Substitution energy and distance to the site's neighbours in mercury-doped crystals

For this comparison I took 12 mercury-doped crystals and calculated their substitution energy and distance to the site's neighbours with MACE-MPA-0, using MACE 0.3.16.

| crystal | crystal structure | defect | substitution energy (eV) | mean distance to neighbours (Å) |
|---|---|---|---|---|
| Ga2InN3 | P3m1 | Hg-doped, cell of 24 atoms | 3.01 | 2.24 |
| ScAl2In3N6 | P31m | Hg-doped, cell of 36 atoms | 2.63 | 2.28 |
| Sc3InN4 | Cmmm | Hg-doped, cell of 32 atoms | 2.45 | 2.40 |
| CdO | rock salt | Hg-doped, cell of 32 atoms | 1.89 | 2.44 |
| Cu3AsSe4 | I-42m | Hg-doped, cell of 32 atoms | 0.27 | 2.67 |
| Cu2ZnSnSe4 | I-42m | Hg-doped, cell of 32 atoms | 0.46 | 2.68 |
| Ga2SbAs | R3m | Hg-doped, cell of 28 atoms | 0.70 | 2.72 |
| GaInSe2 | – | Hg-doped, sheet, cell of 32 atoms | 0.61 | 2.79 |
| MnAlGe | P4/nmm | Hg-doped, cell of 24 atoms | 1.62 | 2.80 |
| GaPt | P2_13 | Hg-doped, cell of 32 atoms | 1.70 | 2.82 |
| Al7Si | P4/mmm | Hg-doped, cell of 64 atoms | 0.30 | 2.90 |
| Th3In5 | Cmcm | Hg-doped, cell of 32 atoms | 0.14 | 3.27 |

Hg-doped Ga2InN3 has the highest substitution energy here (3.01 eV), while Hg-doped Th3In5 sits at the other end with 0.14 eV. The substitution energy and the distance to the site's neighbours largely move against each other: the higher the one, the smaller the other, as a rule. The tendency does not hold for Hg-doped GaPt compared with Hg-doped Cu3AsSe4. Although the substitution energy of Hg-doped GaPt is higher (1.70 eV against 0.27 eV), its distance to the site's neighbours, 2.82 Å, is larger than the 2.67 Å of Hg-doped Cu3AsSe4. If I separate the 3 crystals that contain nitrogen from the others, their mean substitution energy comes to 2.70 eV, compared with 0.85 eV. The defects are neutral, and their energies are for atoms exchanged with the pure elements.